Calculations with PBEsol in the unnamed code were carried out for 6 crystals of space group Cc that contain phosphorus. The resulting lattice parameter c, transverse speed of sound and formation energy are summarized in the table. Whether all of these crystals can be made is not shown by calculations of this kind, and several exist only on paper.

```
crystal    c (Å)  transverse speed of sound (km/s)  formation energy (eV/atom)
CdPbAsP    7.404                               1.8                      0.0937
CdSnAsP    7.230                               2.2                     -0.0899
ZnSnAsP    7.030                               2.7                     -0.1679
In3AsP2    7.281                               2.4                     -0.2025
GaIn2AsP2  7.067                               2.7                     -0.2503
Ga2InAsP2  6.889                               2.9                     -0.3038
```

The formation energy is highest for CdPbAsP (0.0937 eV/atom) and lowest for Ga2InAsP2 (-0.3038 eV/atom). Across the table, a higher formation energy mostly coincides with a lower transverse speed of sound. Counter to the trend, ZnSnAsP shows a transverse speed of sound of 2.7 km/s, which is higher than the 2.4 km/s found for In3AsP2, even though ZnSnAsP has the higher formation energy (-0.1679 eV/atom against -0.2025 eV/atom).